Formation energy and mean nearest-neighbour distance for a set of crystals that contain gallium

In this table, 11 crystals that contain gallium appear with their formation energy and mean nearest-neighbour distance. None of the numbers were measured. All were calculated with MACE-MPA-0 in MACE.

| crystal | structure | formation energy (eV/atom) | mean nearest-neighbour distance (Å) |
|---|---|---|---|
| Al3Ga2InN6 | P1 | -0.89 | 1.93 |
| AlGaInN3 | Cmc2_1 | -0.63 | 1.95 |
| Al2GaBiO6 | R3 | -2.32 | 1.96 |
| ScAl2Ga4InN8 | I-4m2 | -0.76 | 1.96 |
| GaInO3 | R-3c | -1.75 | 2.02 |
| GaCuSn2O6 | Pmm2 | -1.32 | 2.04 |
| Al3GaInAs3P2 | Cm | -0.44 | 2.42 |
| GaAgSe2 | I-42d | -0.47 | 2.52 |
| Al2GaInSbAs3 | Cm | -0.30 | 2.52 |
| Al3GaGeSb2Te | Cm | -0.16 | 2.56 |
| ScTaGa2Ag2 | Pmc2_1 | -0.17 | 2.63 |

Of all entries, Al3GaGeSb2Te has the highest formation energy (-0.16 eV/atom) and Al2GaBiO6 the lowest (-2.32 eV/atom). A larger mean nearest-neighbour distance usually goes with a higher formation energy in this table, with some exceptions. One exception is GaInO3: its mean nearest-neighbour distance is larger than that of AlGaInN3 (2.02 Å against 1.95 Å), yet its formation energy is lower, at -1.75 eV/atom against -0.63 eV/atom.